For 13 crystals that contain lead, the table gives the elastic constant C12, band gap, maximum zone-centre phonon frequency without LO shift and elastic constant C44 that SIESTA 5.4.2 yields at the PBE level.

```
crystal       structure  C12 (GPa)  band gap (eV)  max. phonon at Γ, no LO shift (cm⁻¹)  C44 (GPa)
PbF2           fluorite      62.59          4.358                                   264      16.85
Sc2SnPbO6           R-3      98.86          2.751                                   637      43.04
Ti2SnPbO6           R-3      86.37          2.125                                   637      20.82
SrTi2PbO6         Fm-3m     110.32          1.855                                   784     107.39
SnPbBi2O6           R-3      70.45          1.533                                   549      31.27
NbCoPb     half-Heusler      85.83          0.957                                   232      46.42
PbSe          rock salt      13.15          0.574                                    39      17.97
SrPbO2           P4/mmm      61.45          0.430                                   233      42.76
CuPbO2           P4/mmm     113.54          0.000                                   454      36.37
Li6ScPb            R-3m       9.91          0.000                                   364       3.79
CdPbAs2           P-4m2      29.33          0.000                                   193      22.79
Li3Pb             Fm-3m      22.70          0.000                                   356      34.81
SiPb3            P6_3mc      22.68          0.000                                   253       9.15
```

The elastic constant C12 reaches its maximum for CuPbO2 (113.54 GPa) and its minimum for Li6ScPb (9.91 GPa). A higher elastic constant C12 tends to go with a higher elastic constant C44 in this set.

An exception is Ti2SnPbO6, whose elastic constant C12 of 86.37 GPa is higher than that of SrPbO2 (61.45 GPa), while its elastic constant C44, 20.82 GPa, is lower than that of SrPbO2, 42.76 GPa. A similar exception appears for PbF2 and Li3Pb: the elastic constant C12 of PbF2 is higher than that of Li3Pb (62.59 GPa against 22.70 GPa), but the elastic constant C44 of PbF2 is lower (16.85 GPa against 34.81 GPa). The mean elastic constant C12 reaches 90.17 GPa among the 6 crystals that contain oxygen and 35.17 GPa among the rest.